For this exercise we took 11 films that contain indium and calculated their surface energy and mean nearest-neighbour distance with SevenNet-0, using SevenNet 0.13.0. The results are in the table.

| crystal | crystal structure | film | surface energy (J/m²) | mean nearest-neighbour distance (Å) |
|---|---|---|---|---|
| YScAlInN4(010) | Cm | 3.5 Å | 0.9 | 1.91 |
| GaInSbP(11-20) | P3m1 | 4.3 Å | 0.2 | 2.48 |
| ScInN2(010) | Pmmn | 6.9 Å | 0.7 | 2.26 |
| ScInSe2(11-20) | R3m | 3.8 Å | 0.3 | 2.73 |
| Al2InSb2As(11-20) | P3m1 | 6.6 Å | 0.4 | 2.60 |
| AlIn2Sb3(100) | I-4m2 | 9.1 Å | 0.3 | 2.76 |
| AlIn2Sb2As(11-20) | P3m1 | 11.1 Å | 0.4 | 2.65 |
| InAlN2(10-10) | R-3m | 5.4 Å | 1.4 | 1.96 |
| AlInAs2(11-20) | R3m | 8.3 Å | 0.4 | 2.50 |
| In3SbAsP(100) | Imm2 | 6.6 Å | 0.4 | 2.65 |
| YInN2(100) | P4/nmm | 8.6 Å | 1.5 | 2.29 |

Next we compared the surface energy with the mean nearest-neighbour distance. Crystals with a higher surface energy mostly had a smaller mean nearest-neighbour distance, though not in every case. The trend did not hold for every pair. AlIn2Sb2As(11-20) had the higher surface energy (0.4 J/m² against 0.2 J/m²), yet its mean nearest-neighbour distance (2.65 Å) was larger than that of GaInSbP(11-20) (2.48 Å). Of all the crystals, YInN2(100) had the highest surface energy (1.5 J/m²), while GaInSbP(11-20) had the lowest (0.2 J/m²).